Band gap and density for a set of crystals that contain selenium

I calculated band gap and density for 13 crystals that contain selenium with PBE, using GPAW. The results are collected in the table below. I keep in mind that PBE usually gives slightly too large volumes and therefore slightly too low densities.

```
crystal          structure  band gap (eV)  density (g/cm³)
Cs2Se               P2_1/c           1.84              4.1
Ga2CuAgSe4             I-4           0.00              5.4
Mg5Te3Se2             C2/m           0.82              4.5
Cs2Se5          P2_12_12_1           1.10              3.9
AlInCu2Se4           P-3m1           0.51              4.9
Zn2SeS               P-6m2           0.00              5.5
InTlCu2Se2S2           P-4           0.00              5.7
MnZnSe2                R3m           0.18              4.7
Mg2ScSe3F            P-6m2           1.50              4.4
HfSe2                I-42d           1.99              5.2
NaLiHf4Cu2Se10        Amm2           0.50              6.3
Hg6TeSe2S3            P3m1           0.00              7.3
ScSe             rock salt           0.00              5.0
```

On the whole, a higher density goes with a smaller band gap in this table. An exception is HfSe2: its density (5.2 g/cm³) is higher than that of Mg5Te3Se2 (4.5 g/cm³), yet its band gap (1.99 eV) is larger than that of Mg5Te3Se2 (0.82 eV). Averaged over the 3 crystals that contain sulfur, the density is 6.2 g/cm³, against 4.8 g/cm³ for the remaining ones. The largest value of density in this set, 7.3 g/cm³, is that of Hg6TeSe2S3. The smallest, 3.9 g/cm³, is that of Cs2Se5.